**Shear modulus, minimum optical phonon frequency and Poisson's ratio of crystals of space group P2/c**

The table below lists the shear modulus, minimum optical phonon frequency and Poisson's ratio of 9 crystals of space group P2/c. I calculated all values with MACE-MPA-0 in MACE.

| crystal | shear modulus (GPa) | min. optical phonon at Γ (cm⁻¹) | Poisson's ratio |
|---|---|---|---|
| TaGaO4 | 81.20 | 106.8 | 0.3090 |
| YNbO4 | 59.61 | 128.5 | 0.3165 |
| CaMgZnN2 | 69.47 | 93.5 | 0.2413 |
| ZnOsO4 | 43.24 | 94.6 | 0.3358 |
| ZnTeO4 | 52.32 | 87.0 | 0.3034 |
| TiVSi4 | 113.31 | 187.9 | 0.2158 |
| TiAl4Mo | 60.38 | 114.4 | 0.3215 |
| LiAuTe4 | 8.57 | 37.3 | 0.3378 |
| ZrGeO4 | 31.11 | 82.7 | 0.4073 |

In most cases, the crystals whose shear modulus is higher are those whose Poisson's ratio is lower. Not every pair fits. The Poisson's ratio of TiAl4Mo is higher than that of ZnTeO4 (0.3215 against 0.3034), although the shear modulus of TiAl4Mo is higher (60.38 GPa against 52.32 GPa). The shear modulus ranges from 8.57 GPa for LiAuTe4 up to 113.31 GPa for TiVSi4.